Formation energy, bulk modulus and lattice parameter a for a set of crystals of space group Imm2 that contain antimony

Data: formation energy, bulk modulus and lattice parameter a of 16 crystals of space group Imm2 that contain antimony, each value calculated in VASP 6.6.1 with PBE.

| crystal | formation energy (eV/atom) | bulk modulus (GPa) | a (Å) |
|---|---|---|---|
| TaNbSb2 | -0.053 | 130.99 | 3.72 |
| GaIn2Sb3 | -0.128 | 39.07 | 4.59 |
| AlGa3InSb5 | -0.137 | 43.56 | 4.47 |
| Al2InSb3 | -0.149 | 45.47 | 4.49 |
| GaIn2Sb2As | -0.151 | 42.04 | 4.48 |
| Ga5Sb4As | -0.188 | 47.21 | 4.34 |
| In3SbAs2 | -0.190 | 43.88 | 4.49 |
| In5SbAs2P2 | -0.195 | 48.98 | 4.37 |
| Ga4InSb2As3 | -0.217 | 50.51 | 4.25 |
| AlGa2Sb2As | -0.217 | 50.49 | 4.29 |
| Al3Sb2As | -0.255 | 54.34 | 4.29 |
| Ga3SbAsP | -0.260 | 56.83 | 4.12 |
| AlGa4SbAs4 | -0.316 | 58.03 | 4.14 |
| Al3SbAs2 | -0.361 | 60.27 | 4.17 |
| Al3SbAsP | -0.378 | 64.43 | 4.12 |
| Al5SbAs3P | -0.421 | 65.61 | 4.09 |

A higher bulk modulus generally goes with a smaller lattice parameter a. Al2InSb3 and AlGa3InSb5 run against this tendency. Al2InSb3 has the higher bulk modulus, 45.47 GPa against 43.56 GPa, but its lattice parameter a, 4.49 Å, is larger than the 4.47 Å of AlGa3InSb5.

Likewise, Al3SbAs2 has a higher bulk modulus than Ga3SbAsP (60.27 GPa vs. 56.83 GPa) and nevertheless a larger lattice parameter a (4.17 Å vs. 4.12 Å). For the 7 crystals that contain indium, the bulk modulus averages 44.79 GPa, compared with 65.36 GPa for all others. Highest value of bulk modulus: TaNbSb2, 130.99 GPa. Lowest value: GaIn2Sb3, 39.07 GPa.